### Shear modulus and mean nearest-neighbour distance for crystals of 5 elements

Calculations with PBEsol in VASP gave the shear modulus and mean nearest-neighbour distance shown here. The table contains 12 crystals of 5 elements.

| crystal | shear modulus (GPa) | mean nearest-neighbour distance (Å) |
|---|---|---|
| CsRbLiInCl6 (F-43m) | 13.3 | 2.737 |
| GaCd2AgSe2S2 (Fmm2) | 17.8 | 2.413 |
| Mg3Zn2CdSe3S3 (P31m) | 19.3 | 2.411 |
| In2CdSnAs3P (Cm) | 26.4 | 2.575 |
| Al2GaInSb3As (Pm) | 26.7 | 2.586 |
| AlGaIn2As3P (Pmm2) | 34.3 | 2.471 |
| Ga3InSbAs2P (Pmm2) | 36.7 | 2.445 |
| ZrHfTiGeO8 (I-4) | 49.3 | 1.867 |
| HfSiGeSnO8 (I-4m2) | 89.7 | 1.762 |
| BaSrHfTiO6 (F-43m) | 108.6 | 2.154 |
| YScAlInN4 (P2/m) | 111.6 | 2.196 |
| Hf2Nb2PC2N (I4/mmm) | 148.4 | 2.247 |

The highest shear modulus in the table belongs to Hf2Nb2PC2N, at 148.4 GPa. The lowest belongs to CsRbLiInCl6, at 13.3 GPa. As a rule, a higher shear modulus comes with a smaller mean nearest-neighbour distance. The trend is clear but not strict.

Against the trend, the mean nearest-neighbour distance of Al2GaInSb3As is larger than that of GaCd2AgSe2S2, at 2.586 Å against 2.413 Å. This holds although the shear modulus of Al2GaInSb3As is higher, at 26.7 GPa against 17.8 GPa. The 4 crystals that contain hafnium have a mean shear modulus of 99.0 GPa. The other crystals have a mean of 35.8 GPa.